## Table of maximum gap near the Fermi level and defect formation energy for lithium interstitials in crystals that contain nitrogen

The table lists maximum gap near the Fermi level and defect formation energy for 17 lithium interstitials in crystals that contain nitrogen, calculated with PBEsol in VASP.

| crystal | crystal structure | defect | max. gap near the Fermi level (eV) | defect formation energy (eV) |
|---|---|---|---|---|
| HfSi5N8 | I-4 | Li interstitial, cell of 29 atoms | 2.607 | 2.6 |
| Y6AlInN8 | C2/m | Li interstitial, cell of 33 atoms | 0.696 | 2.6 |
| AlGa2N3 | P6_3mc | Li interstitial, cell of 49 atoms | 2.335 | 2.6 |
| GaAl3N4 | P-42m | Li interstitial, −3% biaxial strain in the (001) plane, cell of 33 atoms | 3.008 | 2.5 |
| Sc3In2N5 | C2/m | Li interstitial, cell of 31 atoms | 1.148 | 2.3 |
| GaAlN2 | P-4m2 | Li interstitial, cell of 33 atoms | 2.785 | 2.1 |
| YSc3InN5 | Cm | Li interstitial, cell of 31 atoms | 0.661 | 2.0 |
| YScAl4N6 | Cm | Li interstitial, cell of 37 atoms | 2.368 | 2.0 |
| GaN | wurtzite | Li interstitial, +2% biaxial strain in the (0001) plane, cell of 37 atoms | 1.643 | 1.9 |
| Si5GeN8 | Pm | Li interstitial, cell of 29 atoms | 3.872 | 1.8 |
| ScAl2InN4 | P3m1 | Li interstitial, cell of 33 atoms | 1.708 | 1.2 |
| Si3Ge3N8 | P3 | Li interstitial, cell of 29 atoms | 3.023 | 0.8 |
| SrMg2N2 | P4mm | Li interstitial, cell of 31 atoms | 0.968 | 0.8 |
| Zr3N4 | I-43d | Li interstitial, cell of 29 atoms | 1.240 | 0.6 |
| SiGeN2O | P2_1 | Li interstitial, cell of 31 atoms | 3.432 | 0.4 |
| ScN | zinc blende | Li interstitial, cell of 33 atoms | 2.320 | 0.3 |
| Ti3N2O3 | Cmcm | Li interstitial, cell of 49 atoms | 1.612 | -1.6 |

Defect formation energy averages 2.2 eV over the 6 crystals that contain aluminium and 1.1 eV over the remaining ones. Between defect formation energy and maximum gap near the Fermi level the table shows no evident link.

The defects are neutral. Their energies are for atoms exchanged with the pure elements.